## Calculated density, band gap and net spin moment per atom for crystals of space group C2/m that contain oxygen

The table lists the density, band gap and net spin moment per atom of 15 crystals of space group C2/m that contain oxygen, calculated with r2SCAN in VASP.

| crystal | density (g/cm³) | band gap (eV) | net moment per atom (μB) |
|---|---|---|---|
| CrPdO2 | 7.045 | 0.000 | 0.000 |
| V3WO8 | 6.195 | 0.000 | 0.417 |
| CrPtO2 | 10.385 | 0.000 | 0.000 |
| V3IrO8 | 6.535 | 0.000 | 0.167 |
| FeRuBi2O6 | 8.774 | 0.000 | 0.601 |
| HfV3O8 | 6.093 | 0.000 | 0.250 |
| Sr2HfRuO6 | 7.106 | 0.000 | 0.200 |
| Y5Mo2O12 | 5.492 | 0.389 | 0.053 |
| Ca2ScRuO6 | 4.452 | 0.706 | 0.300 |
| Na3Ti2CoO6 | 4.234 | 0.750 | 0.167 |
| CaFeBrO2 | 3.980 | 0.843 | 1.000 |
| Ca2LaRuO6 | 4.960 | 0.960 | 0.300 |
| CuCrO2 | 5.626 | 1.879 | 0.000 |
| MgMnO2 | 4.601 | 2.176 | 0.000 |
| MnH4Br2O2 | 3.148 | 2.962 | 0.556 |

The 3 crystals that contain vanadium have a mean band gap of 0.000 eV. The others average 0.889 eV. Where the band gap is larger, the density is usually lower. CuCrO2 has a larger band gap than Ca2ScRuO6 (1.879 eV against 0.706 eV). Its density, at 5.626 g/cm³, is nevertheless higher than the 4.452 g/cm³ of Ca2ScRuO6.

Calculations of this kind do not show whether all of these crystals can be made, and some exist only on paper.